Each of the 17 crystals that contain sulfur below appears with its minimum direct gap and volume per atom, computed with PBE+D3 in VASP 6.6.1.

| crystal | minimum direct gap (eV) | volume per atom (Å³) |
|---|---|---|
| Na2S (antifluorite) | 2.620 | 22.407 |
| Ga4Te2SeS (P3m1) | 0.277 | 27.185 |
| SnS2 (CdI2 type) | 1.871 | 23.379 |
| BiHS (P4/nmm) | 1.448 | 16.861 |
| In4Se3S (P3m1) | 0.378 | 29.290 |
| Cu2ZnSnS4 (I-4) | 0.170 | 19.808 |
| GaS (P6_3/mmc) | 1.589 | 21.936 |
| ZnCd3S4 (P-43m) | 1.296 | 23.687 |
| Ga3InS4 (P3m1) | 1.218 | 23.068 |
| CaS (rock salt) | 3.148 | 22.757 |
| ZnS (wurtzite) | 2.232 | 19.513 |
| ZnCd2Hg2S5 (Imm2) | 0.499 | 24.183 |
| BaS (rock salt) | 2.301 | 32.419 |
| Mg3ZnS4 (Cmmm) | 1.453 | 17.186 |
| Al4Te2SeS (P3m1) | 1.155 | 27.391 |
| Rb2S (P6_3/mmc) | 2.001 | 33.299 |
| Ga4TeSe2S (P3m1) | 0.603 | 25.621 |

At 3.148 eV, the minimum direct gap of CaS is the largest in the table, while Cu2ZnSnS4 has the smallest, 0.170 eV. The volume per atom and the minimum direct gap show no clear relation in this table. Ga3InS4 and CaS have nearly the same volume per atom (23.068 Å³ and 22.757 Å³) but clearly different values of minimum direct gap (1.218 eV and 3.148 eV). Taking only the 4 crystals that contain selenium, the mean minimum direct gap comes to 0.603 eV. The remaining crystals give 1.680 eV.